**Calculated density and volume per atom for crystals with the fcc structure**

What follows is a table of 10 crystals with the fcc structure. The density and volume per atom in it were calculated at the RPBE level with VASP.

| crystal | density (g/cm³) | volume per atom (Å³) |
|---|---|---|
| Pt | 20.4 | 15.8 |
| Re | 20.4 | 15.1 |
| Ta | 15.7 | 19.2 |
| Hf | 12.8 | 23.1 |
| Fe | 8.9 | 10.5 |
| Zr | 6.4 | 23.8 |
| Se | 6.2 | 21.0 |
| La | 5.9 | 39.3 |
| Ti | 4.4 | 17.9 |
| Be | 1.8 | 8.1 |

In this table I can't see any clear relation between volume per atom and density. Density is the mean atomic mass divided by the volume per atom. With the mass in u and the volume in Å³, multiply by 1.6605 to get g/cm³.